For 8 crystals that contain strontium I calculated the density of states near the Fermi level, volume per atom and shear modulus with PBE, using VASP, and collected the results in the table below.

| crystal | structure | DOS within 0.2 eV of the Fermi level (states/eV per atom) | volume per atom (Å³) | shear modulus (GPa) |
|---|---|---|---|---|
| SrMg | CsCl type | 0.91 | 36.7 | 11.8 |
| SrSi2 | I4_1/amd | 0.29 | 23.0 | 37.9 |
| SrAu2 | P6/mmm | 0.32 | 26.2 | 16.7 |
| SrNbO3 | cubic perovskite | 0.25 | 13.4 | 84.0 |
| SrSi2 | CdI2 type | 0.21 | 23.7 | 33.6 |
| Sr2PH | P4/mmm | 0.05 | 25.2 | 26.3 |
| SrAl2 | cubic Laves | 0.49 | 23.8 | 37.5 |
| SrAlCdSi2 | P3m1 | 0.41 | 24.3 | 24.1 |

As a rough rule, crystals with a larger volume per atom here tend to have a lower shear modulus, though not in every case. For Sr2PH and SrAlCdSi2, the volume per atom is 25.2 Å³ and 24.3 Å³, and the shear modulus is 26.3 GPa and 24.1 GPa. Here the crystal with the larger volume per atom has the higher shear modulus, against the tendency.